Table of outward shift of the neighbours and maximum shift of a host atom for point defects in crystals that contain silicon

The data cover 11 point defects in crystals that contain silicon. Their outward shift of the neighbours and maximum shift of a host atom were computed in LAMMPS 22 Jul 2025 at the Tersoff level.

```
crystal  crystal structure                                                                 defect  mean outward shift of neighbours (Å)  max. shift of a host atom (Å)
Si3Ge2                 R3m                      Si-on-Ge antisite (site 1 of 4), cell of 40 atoms                                 −0.03                          0.038
Si11Ge5                 Pm                      Si-on-Ge antisite (site 2 of 5), cell of 32 atoms                                 −0.03                          0.036
Si11Ge                  Cm                     Ge-on-Si antisite (site 7 of 11), cell of 36 atoms                                  0.03                          0.036
Si7Ge                   R3                      Ge-on-Si antisite (site 1 of 3), cell of 32 atoms                                  0.04                          0.044
SiGe                  P2_1                             Ge vacancy (site 1 of 8), cell of 31 atoms                                  0.10                          0.174
Si2Ge                   Cm                             Si vacancy (site 6 of 8), cell of 23 atoms                                  0.13                          0.229
Si5Ge2                  Cm                            Si vacancy (site 4 of 10), cell of 27 atoms                                  0.15                          0.200
Si4Ge                  R3m                             Si vacancy (site 4 of 8), cell of 29 atoms                                  0.15                          0.252
SiGe5                   R3                             Si vacancy (site 1 of 2), cell of 23 atoms                                  0.16                          0.165
SiGe2                 C2/m  Si vacancy, +0.5% biaxial strain in the (001) plane, cell of 35 atoms                                  0.16                          0.217
Si7Ge5                  Cm                             Si vacancy (site 7 of 7), cell of 23 atoms                                  0.18                          0.836
```

In most cases, the crystal with the larger outward shift of the neighbours also has the larger maximum shift of a host atom. Some pairs break this pattern. The Si vacancy in SiGe5 and the Si vacancy in Si2Ge form an exception. The outward shift of the neighbours of the Si vacancy in SiGe5 is 0.16 Å, against 0.13 Å for the Si vacancy in Si2Ge. The maximum shift of a host atom of the Si vacancy in SiGe5 is 0.165 Å, which is smaller than the 0.229 Å of the Si vacancy in Si2Ge.